Crystals that contain boron compared by formation energy, band gap and mean nearest-neighbour distance

Each row of the table is one of 9 crystals that contain boron, and the columns give the formation energy, band gap and mean nearest-neighbour distance. These values were obtained by calculation with WC in GPAW.

```
crystal	structure	formation energy (eV/atom)	band gap (eV)	mean nearest-neighbour distance (Å)
Fe6SiGeB	P-6	-0.30	0.0	2.2502
InCu2BSe4	I-4	-0.25	0.6	2.2293
AlCu2BSe4	I-4	-0.36	1.3	2.1991
BP	WC type	0.81	0.0	2.1776
BP	NiAs type	0.70	0.0	2.1689
GaB3Sb2P2	Cmm2	0.18	0.0	2.1357
InBP2	P3m1	0.14	0.0	2.1236
AgBO2	I-42d	-1.43	1.2	1.7210
BAsO4	I-4	-1.70	4.4	1.5130
```

A crystal with a larger band gap will, more often than not, have a lower formation energy. Not every pair follows this rule. InCu2BSe4 has a larger band gap than Fe6SiGeB (0.6 eV against 0.0 eV), yet its formation energy is higher: -0.25 eV/atom against -0.30 eV/atom.